**Computed maximum zone-centre phonon frequency without LO shift and elastic constant C44 of selected crystals that contain indium**

19 crystals that contain indium are listed below with their maximum zone-centre phonon frequency without LO shift and elastic constant C44. All values were calculated with PET-MAD-S 1.6 in UPET 0.3.1.

```
crystal,structure,"max. phonon at Γ, no LO shift (cm⁻¹)",C44 (GPa)
K2InAs,P6_3/mmc,134.2,9
InAu3Pd4,P-3m1,194.8,53
GaIn3Sb4,R3m,210.9,21
InPd7,Fm-3m,215.2,63
InCuSe2,P3m1,234.8,11
LiIn2Cu,F-43m,257.4,12
Ga2In2SbAs3,R3m,260.0,25
AlInBiAs,P3m1,341.5,18
Al3In3Sb5P,P3m1,357.6,22
Al2In3Sb3As2,R3m,359.2,22
Ga4InAs3P2,R3m,366.8,34
Al5In2As7,I-4m2,384.4,46
CsRbInAgF6,F-43m,506.7,12
In5Sb3PN,R3m,517.9,16
Y2Sc4InN7,R3m,632.7,119
Ga2InAg3C3,P-62m,696.7,26
InBP2,R3m,717.7,49
Sc3AlIn2N6,P3m1,732.1,57
InBH4S,F-43m,2359.6,2
```

Sorting by the maximum zone-centre phonon frequency without LO shift gives no recognizable order in the elastic constant C44. Range of the elastic constant C44: from 2 GPa for InBH4S to 119 GPa for Y2Sc4InN7. The mean elastic constant C44 is 64 GPa among the 3 crystals that contain nitrogen and 27 GPa among the others.